The table lists volume per atom, density of states near the Fermi level, Fermi velocity and density for 15 crystals of two elements, calculated with LDA in SIESTA 5.4.2.

```
crystal	volume per atom (Å³)	DOS within 0.2 eV of the Fermi level (states/eV per atom)	mean Fermi velocity (×10⁵ m/s)	density (g/cm³)
AuPt3 (Cmmm)	15.2	1.145	4.01	21.34
TaW2 (Fmmm)	15.9	0.427	8.40	19.07
NiW2 (fluorite)	15.2	1.235	3.92	15.55
HfN (rock salt)	11.1	0.285	11.55	14.37
AgPd (Pmmn)	15.1	0.545	4.40	11.82
NbMo (Cmmm)	16.1	0.588	8.17	9.76
PdTe (NiAs type)	20.9	0.501	5.98	9.30
NbC (rock salt)	10.9	0.357	8.24	8.00
NiB (CsCl type)	7.6	0.433	6.06	7.62
ZnTe (rock salt)	22.6	0.461	6.61	7.10
GaSb (rock salt)	23.0	0.552	11.85	6.91
GaAs (NiAs type)	18.8	0.406	9.02	6.40
Al2Cu (CdI2 type)	13.9	0.264	9.53	4.69
ScS (rock salt)	16.7	0.484	7.79	3.84
TiAl2 (fluorite)	19.2	0.651	4.34	2.94
```

Crystals with a higher Fermi velocity tend to have a lower density of states near the Fermi level, though not in every case. The tendency does not hold for GaSb and NbC. Although the Fermi velocity of GaSb is higher (11.85 ×10⁵ m/s compared with 8.24 ×10⁵ m/s), its density of states near the Fermi level of 0.552 states/eV per atom is higher than the 0.357 states/eV per atom of NbC.